Below are the band gap and electron affinity of 6 films with (010) faces. The values are results of HSE06 calculations carried out with VASP. Before the calculations, the structures were relaxed using PBEsol.

```
crystal          crystal structure    film  band gap (eV)  electron affinity (eV)
Sc2TiSiO7(010)                  Cm   8.7 Å          5.651                   1.823
LaYSc2O6(010)                   Cm   3.5 Å          4.238                   1.907
Al4AsP3(010)                    Cm   3.9 Å          2.897                   3.522
AlIn2SbAs2(010)               Imm2   4.3 Å          1.683                   3.449
CdAs(010)                     Pbca   7.8 Å          1.295                   3.622
Cu2SnS3(010)                    Cc  11.4 Å          0.967                   4.655
```

A larger electron affinity usually goes together with a smaller band gap in this table. This does not hold for Al4AsP3(010) and AlIn2SbAs2(010): Al4AsP3(010) has the larger electron affinity of the two, 3.522 eV compared with 3.449 eV, while its band gap of 2.897 eV is larger than the 1.683 eV of AlIn2SbAs2(010).